Using MACE 0.3.16 with MACE-MPA-0, I calculated the Young's modulus and minimum optical phonon frequency of 9 crystals of space group C2/m, and these are the values.

```
crystal    Young's modulus (GPa)  min. optical phonon at Γ (cm⁻¹)
Ni2Au                     140.86                               53
Al3Ni2Cu2                 132.12                              115
Ni5Au2                    156.67                               80
Fe2Ni3                    214.42                              145
LiAg3Cl4                   17.27                               17
YIn4N5                    214.51                               94
Al5Cu                      60.00                               87
Pb6Se5S                    56.56                               26
Sc5In2N7                  306.07                              102
```

The highest minimum optical phonon frequency I found is that of Fe2Ni3 (145 cm⁻¹). The lowest minimum optical phonon frequency is that of LiAg3Cl4 (17 cm⁻¹). In general, where the Young's modulus is higher, the minimum optical phonon frequency tends to be higher too. Ni2Au and Al5Cu go against this. Ni2Au has the higher Young's modulus of the two (140.86 GPa against 60.00 GPa), but its minimum optical phonon frequency of 53 cm⁻¹ is lower than the 87 cm⁻¹ of Al5Cu.